### Work function, band gap and surface energy for films that contain sodium

For each of 15 films that contain sodium, the work function, band gap and surface energy were calculated using PBEsol as implemented in GPAW 26.7.0, and the results are collected in the following table.

| crystal | crystal structure | film | work function (eV) | band gap (eV) | surface energy (J/m²) |
|---|---|---|---|---|---|
| NaCo2AgO4(010) | C2/m | 7.2 Å | 3.78 | 0.000 | 1.486 |
| Na3P(10-10) | P6_3/mmc | 12.8 Å | 3.05 | 0.000 | 0.806 |
| NaCrSe2(11-20) | R-3m | 5.6 Å | 4.00 | 0.000 | 0.769 |
| NaLiGa8(010) | C2/m | 6.3 Å | 3.98 | 0.000 | 0.711 |
| Na2MgSn(10-10) | P6_3/mmc | 8.7 Å | 3.19 | 0.000 | 0.698 |
| NaAs(100) | P2_12_12_1 | 8.9 Å | 3.44 | 0.000 | 0.531 |
| NaTl(001) | Fd-3m | 5.6 Å | 2.89 | 0.000 | 0.436 |
| Na3Bi(110) | Fm-3m | 8.1 Å | 3.58 | 0.000 | 0.415 |
| NaO2(010) | Pnnm | 13.9 Å | 4.79 | 0.000 | 0.367 |
| NaSnS2(11-20) | R-3m | 3.8 Å | 4.35 | 0.000 | 0.364 |
| NaSn2(100) | Fmmm | 9.3 Å | 3.41 | 0.000 | 0.323 |
| NaHg(001) | Cmcm | 10.3 Å | 2.79 | 0.000 | 0.320 |
| NaCd(010) | Pmmn | 10.5 Å | 2.91 | 0.000 | 0.319 |
| NaAgO(110) | half-Heusler | 7.9 Å | 3.27 | 0.000 | 0.174 |
| NaMnH4(010) | Cmmm | 10.2 Å | 4.54 | 0.000 | 0.117 |

The work function and the surface energy do not appear to be correlated in any obvious way for these crystals.